### Results for elemental crystals: mean nearest-neighbour distance, density and density of states near the Fermi level

Below are the mean nearest-neighbour distance, density and density of states near the Fermi level of 14 elemental crystals. All values come from r2SCAN+D3(BJ) calculations run in GPAW 26.7.0.

| crystal | structure | mean nearest-neighbour distance (Å) | density (g/cm³) | DOS within 0.2 eV of the Fermi level (states/eV per atom) |
|---|---|---|---|---|
| Na | hcp | 3.685 | 1.051 | 0.45 |
| Ga | Cmce | 2.476 | 6.084 | 0.18 |
| Sn | diamond | 2.827 | 5.666 | 0.02 |
| Li | hcp | 3.028 | 0.571 | 0.45 |
| Mg | bcc | 3.055 | 1.839 | 0.37 |
| Lu | hcp | 3.373 | 10.236 | 1.63 |
| Cd | hcp | 2.961 | 8.920 | 0.19 |
| I | I4/mmm | 3.218 | 5.437 | 0.48 |
| Na | bcc | 3.611 | 1.053 | 0.43 |
| Br | I4/mmm | 2.846 | 4.638 | 0.42 |
| Al | fcc | 2.808 | 2.861 | 0.34 |
| Au | fcc | 2.914 | 18.685 | 0.27 |
| Ag | bcc | 2.808 | 10.504 | 0.27 |
| Mg | hcp | 3.139 | 1.831 | 0.38 |

In general, a larger mean nearest-neighbour distance goes with a higher density of states near the Fermi level in this table. One exception is Cd compared with Al. Its mean nearest-neighbour distance of 2.961 Å exceeds the 2.808 Å of Al, while its density of states near the Fermi level of 0.19 states/eV per atom is lower than the 0.34 states/eV per atom of Al. The density of states near the Fermi level ranges from 0.02 states/eV per atom for Sn to 1.63 states/eV per atom for Lu.